Values of band gap and effective electron mass for 7 crystals that contain yttrium are given below. They were computed with SIESTA 5.4.2 using BLYP. The calculations use structures previously relaxed with PBE. Mean atomic mass is derived from the formula, not from the calculations.

```
crystal            mean atomic mass (u)  band gap (eV)  electron mass (mₑ)
YGaIn3N5 (R3m)                       57            0.3               0.079
Y3GaIn2N6 (P4mm)                     54            0.4               0.096
Y3AlIn2N6 (P4mm)                     51            0.5               0.129
Y2AlGaO6 (R3)                        37            3.4               0.449
YScInN3 (P3m1)                       48            1.3               0.490
Y2Ni2BiSb (R3m)                     104            0.3               0.779
La2YAlO6 (P4/mmm)                    49            2.0               0.958
```

In most cases, the higher the mean atomic mass, the smaller the band gap. The tendency does not hold for La2YAlO6 compared with YScInN3. Although La2YAlO6 has the higher mean atomic mass (49 u, against 48 u for YScInN3), its band gap of 2.0 eV is larger than the 1.3 eV of YScInN3.

Some of these crystals exist only on paper. Calculations of this kind cannot show which of them can be made.